Calculated density of states near the Fermi level and formation energy of crystals of space group P-1

Listed below are 6 crystals of space group P-1 with their density of states near the Fermi level and formation energy, as obtained from PBE+D3(BJ) calculations in GPAW 26.7.0. Unlike the other columns, the mean atomic mass is determined by the composition alone and does not come from the calculations.

| crystal | mean atomic mass (u) | DOS within 0.2 eV of the Fermi level (states/eV per atom) | formation energy (eV/atom) |
|---|---|---|---|
| AgSiF6 | 31.2 | 0.686 | −2.276 |
| AgAsCl4 | 54.1 | 0.712 | −0.456 |
| AgSbCl4 | 61.9 | 0.608 | −0.603 |
| In4P3Cl3 | 65.9 | 0.348 | −0.438 |
| TiBr3 | 71.9 | 0.481 | −1.448 |
| InSbTe3 | 123.9 | 0.282 | −0.186 |

- The highest density of states near the Fermi level in the table is found for AgAsCl4 (0.712 states/eV per atom), the lowest for InSbTe3 (0.282 states/eV per atom).
- A tendency is seen for the mean atomic mass to be lower where the density of states near the Fermi level is higher.
- An exception to this tendency is AgAsCl4: its density of states near the Fermi level is higher than that of AgSiF6 (0.712 states/eV per atom against 0.686 states/eV per atom), yet its mean atomic mass is higher (54.1 u against 31.2 u).